## Point defects in crystals that contain oxygen: maximum atomic spin moment and gap between filled and empty levels

In this exercise we examine 8 point defects in crystals that contain oxygen. The table reports their maximum atomic spin moment and gap between filled and empty levels, each calculated with HSE06 as implemented in the unnamed code. It should be mentioned that the crystal structures had been relaxed with r2SCAN before these values were calculated.

| crystal | crystal structure | defect | max. spin moment of an atom (μB) | gap between filled and empty levels (eV) |
|---|---|---|---|---|
| Ba3In2SeO5 | P4/mmm | Bi-doped, cell of 44 atoms | 0.6 | 0.0 |
| CaWO4 | I4_1/a | Bi-doped, cell of 48 atoms | 0.2 | 0.0 |
| PbO2 | Pbcn | Ga-doped, cell of 24 atoms | 0.5 | 0.6 |
| TiO2 | P4_2/mnm | Rh-doped, cell of 48 atoms | 0.6 | 1.5 |
| SrO2 | Cmcm | La-doped, cell of 36 atoms | 0.5 | 3.1 |
| ZnO | wurtzite | Co-doped, cell of 48 atoms | 2.6 | 2.0 |
| SiO2 | P4_12_12 | 12.5% Fe | 3.2 | 2.3 |
| BiFeO3 | R3c | Bi vacancy, cell of 39 atoms | 3.9 | 0.1 |

For these crystals, knowing the maximum atomic spin moment tells us little about the gap between filled and empty levels. The maximum atomic spin moment is largest for the Bi vacancy in BiFeO3, which reaches 3.9 μB, and smallest for Bi-doped CaWO4, which has 0.2 μB.